# Computed values of ionisation energy, band gap and electron affinity for films with (110) faces

Calculations with HSE06@PBE, run in GPAW, provide the ionisation energy, band gap and electron affinity of the 12 films with (110) faces listed below. The underlying structures are those obtained from an earlier relaxation with PBEsol.

```
crystal         crystal structure                     film  ionisation energy (eV)  band gap (eV)  electron affinity (eV)
NaCl(110)               rock salt                    7.9 Å                    7.34           5.65                    1.70
LiCl(110)               rock salt                    5.4 Å                    7.33           5.86                    1.47
RbK2Cl3(110)               I4/mmm                   12.7 Å                    7.15           6.18                    0.98
AlN(110)              zinc blende                    9.3 Å                    6.64           3.88                    2.76
ZnSe2(110)                   Pa-3                    4.4 Å                    5.84           1.93                    3.91
ZnTe(110)             zinc blende                   15.0 Å                    5.61           2.51                    3.09
Ga2AsP(110)                 I-42d                   17.7 Å                    5.47           1.56                    3.91
Na2Te(110)           antifluorite                   10.2 Å                    5.20           2.86                    2.34
SiGe(110)                    C2/c          9.9 Å, H-capped                    5.11           1.95                    3.16
InSb(110)                       –  12 Å, Sb at the surface                    4.77           1.07                    3.70
In5Bi2Sb3(110)                  –  12 Å, Bi at the surface                    4.40           0.96                    3.44
Ca3BN3(110)                P4/mmm                   10.0 Å                    3.47           1.73                    1.74
```

Of all the entries, RbK2Cl3(110) shows the largest band gap (6.18 eV) and In5Bi2Sb3(110) the smallest (0.96 eV). As a rule, those crystals whose ionisation energy is higher also have a band gap that is larger. Not every pair follows the trend. ZnSe2(110), whose ionisation energy is higher than that of Na2Te(110) (5.84 eV versus 5.20 eV), has a band gap of 1.93 eV, which is smaller than the 2.86 eV found for Na2Te(110).